### Calculated maximum shift of a host atom, maximum atomic spin moment, outward shift of the neighbours and maximum gap near the Fermi level for point defects in crystals that contain nitrogen

We calculated maximum shift of a host atom, maximum atomic spin moment, outward shift of the neighbours and maximum gap near the Fermi level for 6 point defects in crystals that contain nitrogen with PBEsol, using Quantum ESPRESSO. The table gives the results.

| crystal | crystal structure | defect | max. shift of a host atom (Å) | max. spin moment of an atom (μB) | mean outward shift of neighbours (Å) | max. gap near the Fermi level (eV) |
|---|---|---|---|---|---|---|
| AlN | wurtzite | N vacancy, cell of 35 atoms | 0.04 | 0.0 | -0.03 | 2.712 |
| BN | wurtzite | N vacancy, +1.5% biaxial strain in the (0001) plane, cell of 35 atoms | 0.07 | 0.1 | 0.06 | 3.166 |
| ScAl2N3 | Cm | N vacancy (site 1 of 6), cell of 35 atoms | 0.09 | 0.1 | -0.07 | 1.246 |
| Ge2SiN4 | P2_1/m | Ge vacancy (site 2 of 2), cell of 27 atoms | 0.18 | 0.6 | 0.05 | 2.150 |
| Si2GeN4 | Cc | Si vacancy (site 2 of 2), cell of 27 atoms | 0.26 | 0.4 | 0.17 | 2.333 |
| AlB3N4 | Amm2 | B vacancy (site 1 of 2), cell of 47 atoms | 0.27 | 0.4 | 0.24 | 2.491 |

The Ge vacancy in Ge2SiN4 has the largest maximum atomic spin moment in the table, 0.6 μB. The smallest maximum atomic spin moment, 0.0 μB, belongs to the N vacancy in AlN. In most cases, the maximum shift of a host atom increases as the maximum atomic spin moment does. Against this tendency, the Ge vacancy in Ge2SiN4 has a larger maximum atomic spin moment than the B vacancy in AlB3N4 (0.6 μB against 0.4 μB) and still a smaller maximum shift of a host atom (0.18 Å against 0.27 Å). The mean maximum atomic spin moment is 0.2 μB for the 3 crystals that contain aluminium and 0.4 μB for the remainder.